**Table of densities for crystals of space group P6_3/mmc**

For 15 crystals of space group P6_3/mmc, densities as calculated with PBE using VASP. Mean atomic mass: from the formula, not from the calculations.

| crystal | density (g/cm³) | mean atomic mass (u) |
|---|---|---|
| Lu | 10.01 | 175.0 |
| RbTaTl2 | 10.46 | 168.8 |
| Ce | 8.62 | 140.1 |
| BaSn3 | 6.28 | 123.4 |
| BiAsS | 7.56 | 105.3 |
| YTaSe3 | 7.24 | 101.4 |
| Sb2Se3 | 5.48 | 96.1 |
| YMo3 | 7.58 | 94.2 |
| RbBr | 2.58 | 82.7 |
| Ru3C | 10.07 | 78.8 |
| BiH3 | 6.29 | 53.0 |
| ZnCuO | 4.31 | 48.3 |
| NiCl | 2.79 | 47.1 |
| Ca3B | 1.60 | 32.8 |
| CrC2 | 5.84 | 25.3 |

Of all entries, RbTaTl2 has the highest density and Ca3B the lowest density, with 10.46 g/cm³ and 1.60 g/cm³. Crystals with a higher mean atomic mass mostly have a higher density. For BaSn3 the mean atomic mass is higher than for Ru3C (123.4 u, 78.8 u), but the density is lower (6.28 g/cm³, 10.07 g/cm³). The volume per atom explains the lower density of BaSn3 relative to Ru3C: 32.6 Å³ versus 13.0 Å³, enough to outweigh its heavier atoms. The tendency also fails for RbBr and CrC2: with a higher mean atomic mass than CrC2 (82.7 u against 25.3 u), RbBr still has a lower density (2.58 g/cm³ against 5.84 g/cm³). Density is mean atomic mass over volume per atom. Each atom of RbBr occupies 53.2 Å³, while in CrC2 it is only 7.2 Å³, so RbBr is less dense although its atoms are heavier.